# Mean nearest-neighbour distance, formation energy and minimum optical phonon frequency across crystals that contain cadmium

The table lists mean nearest-neighbour distance, formation energy and minimum optical phonon frequency for 10 crystals that contain cadmium. All values were calculated with PET-MAD-S 1.6 in UPET.

| crystal | structure | mean nearest-neighbour distance (Å) | formation energy (eV/atom) | min. optical phonon at Γ (cm⁻¹) |
|---|---|---|---|---|
| CdGe2SnN4 | Cm | 1.93 | 0.09 | -81.32 |
| GaCdB4 | Pmmm | 2.05 | 0.43 | -51.18 |
| YCdSn2 | Amm2 | 3.03 | -0.34 | -25.19 |
| Cd5PbTe6 | C2/m | 3.05 | -0.43 | 19.15 |
| ZnCd2Te3 | Cm | 2.73 | -0.57 | 27.57 |
| CdPb3Te2Se2 | R3m | 3.06 | -0.57 | 34.49 |
| Mg3CdS4 | P3m1 | 2.46 | -1.46 | 44.51 |
| Y3AlCdS7 | P6_3 | 2.50 | -1.90 | 56.48 |
| LiCdCu2 | P6_3/mmc | 2.52 | -0.01 | 66.22 |
| CdPbF4 | P4/mmm | 2.40 | -2.53 | 82.50 |

The formation energy and the minimum optical phonon frequency tend to move in opposite directions. Crystals with a higher formation energy mostly have a lower minimum optical phonon frequency. Compare LiCdCu2 with ZnCd2Te3. The formation energy of LiCdCu2 is higher, at -0.01 eV/atom against -0.57 eV/atom. The minimum optical phonon frequency of LiCdCu2 is higher, at 66.22 cm⁻¹ against 27.57 cm⁻¹. This breaks the trend. The highest minimum optical phonon frequency belongs to CdPbF4, at 82.50 cm⁻¹. The lowest belongs to CdGe2SnN4, at -81.32 cm⁻¹.

Negative entries in the table mark imaginary phonon frequencies. Such a frequency shows that the structure is not stable in this form.